### Band gaps of crystals of three elements

We calculate the band gaps of 8 crystals of three elements with LDA in GPAW 26.7.0 with local orbitals and collect the values in the table below. The structures come from a prior relaxation with rev-vdW-DF2. Unlike the other columns, the mean atomic mass follows directly from the formula.

```json
[
  {"crystal": "HfPtTe4", "structure": "P2/m", "mean atomic mass (u)": 147.33, "band gap (eV)": 0.00},
  {"crystal": "ZrPtSe4", "structure": "P-3m1", "mean atomic mass (u)": 100.36, "band gap (eV)": 0.00},
  {"crystal": "Sc2Ge2Se5", "structure": "P-3m1", "mean atomic mass (u)": 70.00, "band gap (eV)": 0.76},
  {"crystal": "Ag2ReCl6", "structure": "R-3", "mean atomic mass (u)": 68.29, "band gap (eV)": 0.22},
  {"crystal": "WMoS4", "structure": "Pmma", "mean atomic mass (u)": 68.01, "band gap (eV)": 0.82},
  {"crystal": "Zn3CO", "structure": "R32", "mean atomic mass (u)": 44.83, "band gap (eV)": 1.44},
  {"crystal": "Sc2Ge2S5", "structure": "P-3m1", "mean atomic mass (u)": 43.94, "band gap (eV)": 0.90},
  {"crystal": "Sc2Ge2O5", "structure": "P-3m1", "mean atomic mass (u)": 35.02, "band gap (eV)": 1.00}
]
```

The mean atomic mass and the band gap largely move in opposite directions. Sc2Ge2Se5 and Ag2ReCl6 go against this tendency: Sc2Ge2Se5 has the higher mean atomic mass (70.00 u against 68.29 u), yet its band gap is larger (0.76 eV against 0.22 eV). The mean atomic mass barely separates Ag2ReCl6 (68.29 u) from WMoS4 (68.01 u), while the band gap does: 0.22 eV against 0.82 eV. Band gaps calculated with LDA are usually smaller than measured ones.